**Table of work function and mean nearest-neighbour distance for films with (110) faces**

This table gives work function and mean nearest-neighbour distance for 14 films with (110) faces, all values calculated with PBE in Quantum ESPRESSO.

```
crystal	crystal structure	film	work function (eV)	mean nearest-neighbour distance (Å)
Si4SeO7(110)	–	12 Å, Se at the surface	3.44	1.6624
Mo6C5(110)	C2/m	13.3 Å	3.97	2.0472
Ti3NbN4(110)	P4/mmm	8.6 Å	2.86	2.0735
Nb6C5(110)	C2/m	4.5 Å	3.38	2.0751
ZnO(110)	rock salt	13.8 Å	5.14	2.1026
ZrHfN2(110)	P4/mmm	9.1 Å	2.23	2.2183
CdO(110)	rock salt	6.8 Å	5.01	2.2707
YN(110)	rock salt	15.6 Å	2.73	2.3501
Cr3Se4(110)	C2/m	3.5 Å	4.80	2.4422
ZrTiSi4(110)	F222	8.6 Å	3.97	2.5448
TiRu(110)	CsCl type	6.5 Å	4.57	2.6163
Cd2CuAuPb2(110)	F222	7.1 Å	3.95	2.7709
GePb(110)	zinc blende	13.6 Å	4.27	2.7828
MgCd(110)	Pmma	8.2 Å	3.81	2.9793
```

The mean nearest-neighbour distance of these crystals shows no clear dependence on their work function. ZrHfN2(110) has the smallest work function (2.23 eV), and ZnO(110) the largest (5.14 eV). The work function averages 2.61 eV among the 3 crystals that contain nitrogen and 4.21 eV among the rest. The work function of Mo6C5(110) (3.97 eV) is close to that of Cd2CuAuPb2(110) (3.95 eV), while the mean nearest-neighbour distance is 2.0472 Å and 2.7709 Å respectively.